Calculated density and lattice parameter a are given here for 7 crystals of the Cu3Au type that contain osmium. The method is PBE, and the program is VASP. The mean atomic mass is not a calculated result. It follows from the formula.

| crystal | density (g/cm³) | mean atomic mass (u) | a (Å) |
|---|---|---|---|
| OsH3 | 13.7 | 48 | 2.859 |
| Ni3Os | 12.9 | 92 | 3.610 |
| Li3Os | 6.7 | 53 | 3.732 |
| Os3N | 18.1 | 146 | 3.771 |
| AlOs3 | 17.2 | 149 | 3.865 |
| TlOs3 | 19.8 | 194 | 4.021 |
| Ag3Os | 12.7 | 128 | 4.067 |

The lattice parameter a ranges from 2.859 Å for OsH3 to 4.067 Å for Ag3Os. Where the mean atomic mass is higher, the lattice parameter a is usually larger too. The tendency fails for AlOs3 and Ag3Os. The mean atomic mass is 149 u for AlOs3 and 128 u for Ag3Os. The lattice parameter a is 3.865 Å for AlOs3 and 4.067 Å for Ag3Os, so that of AlOs3 is smaller.